Table of maximum atomic spin moment, distance to the site's neighbours, density of states near the Fermi level and change in volume per atom for point defects in crystals that contain iridium

For 7 point defects in crystals that contain iridium, the table gives the maximum atomic spin moment, distance to the site's neighbours, density of states near the Fermi level and change in volume per atom as calculated with PBEsol in the unnamed code.

```
crystal,crystal structure,defect,max. spin moment of an atom (μB),mean distance to neighbours (Å),DOS within 0.4 eV of the Fermi level (states/eV per atom),change in volume (%)
Nb3Ir,Pm-3n,"Mn-doped, cell of 32 atoms",2.169,2.93,0.78,-1.1
CrIr3,Cu3Au type,"W-doped, cell of 32 atoms",1.790,2.69,0.74,0.9
FeIr4,I4/m,"Cu-doped, cell of 30 atoms",2.413,2.69,0.95,0.1
Co5Ir5Ru2,P3m1,25% Pt,1.849,2.65,1.15,0.8
Al4NiIr2Ru,R-3m,25% Fe,2.974,2.56,0.52,-0.5
Co3Ir,Cmmm,16.7% Zn,1.643,2.55,1.44,2.5
Mn3AlIr4,Im-3m,"Si-doped, cell of 32 atoms",3.452,2.55,0.57,-0.2
```

The maximum atomic spin moment ranges from 1.643 μB for Co3Ir with 16.7% Zn to 3.452 μB for Si-doped Mn3AlIr4. A larger change in volume per atom is, for the most part, accompanied by a smaller maximum atomic spin moment. Si-doped Mn3AlIr4 and Mn-doped Nb3Ir depart from this pattern. The change in volume per atom is larger for Si-doped Mn3AlIr4 (-0.2 %) than for Mn-doped Nb3Ir (-1.1 %), yet the maximum atomic spin moment of Si-doped Mn3AlIr4, at 3.452 μB, is larger than the 2.169 μB found for Mn-doped Nb3Ir.